We look at 11 single layers. The table gives their ionisation energy, minimum direct gap and electron affinity. The values were calculated in VASP 6.6.1 with HSE06. The structures used here come from an earlier relaxation with PBE+D3(BJ).

| crystal | ionisation energy (eV) | minimum direct gap (eV) | electron affinity (eV) |
|---|---|---|---|
| ZrSn3Se8 | 6.5 | 0.9 | 5.7 |
| ZrHfSe4 | 6.0 | 1.1 | 4.9 |
| GaGeTe | 5.4 | 1.7 | 3.8 |
| SnSe2 | 6.5 | 1.8 | 5.1 |
| ZrSe2 | 6.0 | 1.9 | 5.0 |
| HfSnS4 | 7.2 | 1.9 | 6.0 |
| PtSnS4 | 6.8 | 2.7 | 4.6 |
| As | 5.7 | 2.9 | 3.5 |
| CdBr2 | 8.0 | 4.5 | 3.5 |
| CdCl2 | 8.9 | 5.4 | 3.6 |
| CdF2 | 10.4 | 5.9 | 4.5 |

- Of all the crystals, CdF2 has the largest minimum direct gap. It is 5.9 eV. At the other end stands ZrSn3Se8, with 0.9 eV.
- As a rule, the ionisation energy is higher in the crystals whose minimum direct gap is larger. The rule is not strict.
- Compare As and ZrSn3Se8. The minimum direct gap is larger for As, 2.9 eV against 0.9 eV. Still, the ionisation energy of As is lower, 5.7 eV against 6.5 eV.
- Split the table in two. The 3 crystals that contain cadmium have a mean minimum direct gap of 5.3 eV. The rest have 1.9 eV.